**Films with (11-20) faces that contain boron: density of states near the Fermi level and work function**

For 9 films with (11-20) faces that contain boron we computed the density of states near the Fermi level and work function at the r2SCAN level in VASP 6.6.1. The results are given in the following table.

| crystal | crystal structure | film | DOS within 0.2 eV of the Fermi level (states/eV per atom) | work function (eV) |
|---|---|---|---|---|
| SrHfB2C2(11-20) | P-3m1 | 8.9 Å | 0.30 | 2.42 |
| YB2(11-20) | P6/mmm | 8.2 Å | 0.34 | 3.01 |
| ZrBeB(11-20) | P-6m2 | 5.1 Å | 0.40 | 3.91 |
| ZrB2(11-20) | P6/mmm | 7.9 Å | 0.39 | 3.97 |
| AlBSb2(11-20) | R3m | 6.0 Å | 0.18 | 4.11 |
| HfB2(11-20) | P6/mmm | 10.9 Å | 0.39 | 4.47 |
| TaB2(11-20) | P6/mmm | 7.7 Å | 0.22 | 4.71 |
| AlB2(11-20) | P6/mmm | 9.0 Å | 0.20 | 4.87 |
| MoB2(11-20) | P6/mmm | 13.6 Å | 0.50 | 5.26 |

We see no clear link between the work function and the density of states near the Fermi level for these crystals. Looking at the density of states near the Fermi level, MoB2(11-20) comes out on top with 0.50 states/eV per atom, and AlBSb2(11-20) comes last with 0.18 states/eV per atom.